### Density, band gap and volume per atom across a set of crystals of space group C2/c

Calculated values of density, band gap and volume per atom for 20 crystals of space group C2/c are collected in the table. The calculations used PBE in Quantum ESPRESSO. The mean atomic mass is not a result of the calculations but follows directly from the formula.

```
crystal    density (g/cm³)  band gap (eV)  mean atomic mass (u)  volume per atom (Å³)
Li2PbO2              5.587          2.401                 50.62                  15.0
CdP2O6               3.671          3.913                 30.04                  13.6
K2SiO3               2.275          2.761                 25.71                  18.8
GeO2                 3.481          3.395                 34.88                  16.6
MgZnO2               5.115          2.084                 30.42                   9.9
Zn3P2O8              3.591          3.455                 29.70                  13.7
ScNbO4               4.966          3.325                 33.64                  11.2
K2GeO3               2.779          2.600                 33.14                  19.8
Ni4B3                7.411          0.000                 38.17                   8.6
Cu2Te                5.645          0.285                 84.90                  25.0
LiNbO3               3.969          3.613                 29.57                  12.4
BaSe2                4.797          0.664                 98.42                  34.1
Li2PbO3              6.694          1.073                 44.85                  11.1
KSbS2                3.028          1.595                 56.24                  30.8
ZrTa2C3             11.550          0.000                 81.53                  11.7
Ni3Pt               12.595          0.000                 92.79                  12.2
K2CO3                2.339          3.766                 23.03                  16.4
TiSi2O6              3.062          3.410                 22.23                  12.1
Na2PbO2              4.643          1.892                 57.04                  20.4
CaMgSi2O6            3.150          4.998                 21.65                  11.4
```

Looking at the density alone, the range runs from 2.275 g/cm³ for K2SiO3 to 12.595 g/cm³ for Ni3Pt. As a rule, a higher density goes with a smaller band gap in this table. CdP2O6 runs against this: its density is higher than that of K2SiO3 (3.671 g/cm³ against 2.275 g/cm³), yet its band gap, 3.913 eV, is larger than the 2.761 eV of K2SiO3.